The following table holds calculated values of the lattice parameter a and formation energy for 7 crystals of space group P4/m. The calculations were done with MACE-MPA-0 in MACE 0.3.16.

\begin{tabular}{lrr}
\hline
crystal & a (Å) & formation energy (eV/atom) \\
\hline
Sr2ZrSnO6 & 5.79 & -2.8768 \\
CaMnB4C4 & 5.30 & 0.0410 \\
Fe5Co4Pd & 6.49 & -0.0175 \\
Sr2HfSnO6 & 5.76 & -2.9574 \\
HfSnPb2O6 & 5.79 & -2.1249 \\
Sr4Zr2HfTiO12 & 5.75 & -3.3948 \\
Sr2TiSnO6 & 5.64 & -2.8143 \\
\hline
\end{tabular}

No clear relation between the formation energy and the lattice parameter a can be seen in this table. When one element is exchanged for heavier members of the same group, as in Sr2TiSnO6 -2.8143 eV/atom, Sr2ZrSnO6 -2.8768 eV/atom, Sr2HfSnO6 -2.9574 eV/atom, the formation energy falls at each step. The formation energy is highest for CaMnB4C4 (0.0410 eV/atom) and lowest for Sr4Zr2HfTiO12 (-3.3948 eV/atom). These results say nothing about whether each crystal can be made, and some of the crystals exist only on paper.